On the defect formation energy, maximum shift of a host atom, density of states near the Fermi level and outward shift of the neighbours of point defects in crystals that contain titanium

The following table gives calculated values of the defect formation energy, maximum shift of a host atom, density of states near the Fermi level and outward shift of the neighbours for 9 point defects in crystals that contain titanium. All calculations were carried out with PBE+D3(BJ) in GPAW 26.7.0.

```
crystal     crystal structure                                                                  defect  defect formation energy (eV)  max. shift of a host atom (Å)  DOS within 0.4 eV of the Fermi level (states/eV per atom)  mean outward shift of neighbours (Å)
HfTiSe4                 P-3m1                                            Hf vacancy, cell of 23 atoms                           6.7                           0.05                                                      0.502                                 −0.04
HfTiSe2S2                P2/m                                            Ti vacancy, cell of 23 atoms                           6.6                           0.10                                                      0.445                                  0.02
HfTiTe4                 P-3m1                             Te vacancy (next to 3 Hf), cell of 23 atoms                           3.3                           0.08                                                      0.513                                 −0.04
TiPtSe4                 P-3m1                                            Pt vacancy, cell of 23 atoms                           3.1                           0.52                                                      0.441                                 −0.18
TiS2                CdI2 type                                            Ti vacancy, cell of 26 atoms                           2.5                           0.58                                                      0.275                                  0.03
HfTi4Se10               P-3m1                              Se vacancy (site 2 of 5), cell of 44 atoms                           2.4                           0.33                                                      0.374                                  0.30
TiMoS4                  P-6m2                              S vacancy (next to 3 Ti), cell of 23 atoms                           1.8                           0.58                                                      0.265                                  0.22
ZrTiAs2Br2               P2/m                                            Ti vacancy, cell of 23 atoms                           1.5                           0.64                                                      0.447                                  0.09
TiSe2               CdI2 type  Se vacancy, −3.6% biaxial strain in the (0001) plane, cell of 26 atoms                           0.9                           0.21                                                      0.440                                  0.21
```

Among the crystals of the table, the Se vacancy in HfTi4Se10 had the largest outward shift of the neighbours, at 0.30 Å, and the Pt vacancy in TiPtSe4 the smallest, at −0.18 Å. As a tendency, the outward shift of the neighbours decreased across the table as the defect formation energy increased. One exception was the Ti vacancy in HfTiSe2S2: its defect formation energy was higher than that of the Pt vacancy in TiPtSe4 (6.6 eV against 3.1 eV), yet its outward shift of the neighbours, 0.02 Å, was larger than the −0.18 Å of the Pt vacancy in TiPtSe4. Only neutral defects were considered, with energies defined for exchange of atoms with the pure elements.